The chgnet package was used with CHGNet 0.3.0 for all entries. The table holds surface energy and mean nearest-neighbour distance. It covers 16 films that contain magnesium.

| crystal | crystal structure | film | surface energy (J/m²) | mean nearest-neighbour distance (Å) |
|---|---|---|---|---|
| Mg3Cd(10-11) | P6_3/mmc | 11.0 Å | 0.361 | 3.0656 |
| Mg3ZnCd2Te6(010) | Cm | 20.4 Å | 0.142 | 2.7477 |
| Mg2Au3(0001) | P-3m1 | 16.8 Å | 0.110 | 2.7467 |
| MgCdTe2(11-20) | R3m | 7.0 Å | 0.147 | 2.7441 |
| Mg5Te3Se2(100) | C2/m | 4.6 Å | 0.165 | 2.7431 |
| Mg4PBr5(10-10) | P-62m | 20.4 Å | 0.067 | 2.5920 |
| MgCd5SeS5(10-10) | P31m | 12.4 Å | 0.197 | 2.5192 |
| MgCdHg3S5(100) | Imm2 | 4.1 Å | 0.143 | 2.4519 |
| MgZnSe2(10-10) | P6_3mc | 7.2 Å | 0.343 | 2.4400 |
| MgGeP2(110) | I-42d | 4.1 Å | 0.483 | 2.3332 |
| MgZnO2(110) | P4/mmm | 8.5 Å | 0.575 | 2.1182 |
| Mg2ZnO3(10-10) | P-3m1 | 10.4 Å | 2.040 | 2.0089 |
| Sr2MgWO6(100) | I4/m | 8.2 Å | 1.148 | 2.0070 |
| MgCoF4(010) | Cmmm | 9.9 Å | 0.438 | 1.9940 |
| MgZn2CdO4(010) | Amm2 | 11.8 Å | 1.724 | 1.9747 |
| MgV2O6(110) | C2/m | 9.8 Å | 0.351 | 1.7551 |

Compare the surface energy with the mean nearest-neighbour distance. Crystals with a higher surface energy mostly have a smaller mean nearest-neighbour distance. This is a tendency, not a rule. Mg3Cd(10-11) and MgCdHg3S5(100) break this trend. Mg3Cd(10-11) has the higher surface energy of the two, 0.361 J/m² against 0.143 J/m². Yet its mean nearest-neighbour distance is larger: 3.0656 Å against 2.4519 Å. Mg2ZnO3(10-10) has the highest surface energy in the table, at 2.040 J/m². Mg4PBr5(10-10) has the lowest, at 0.067 J/m².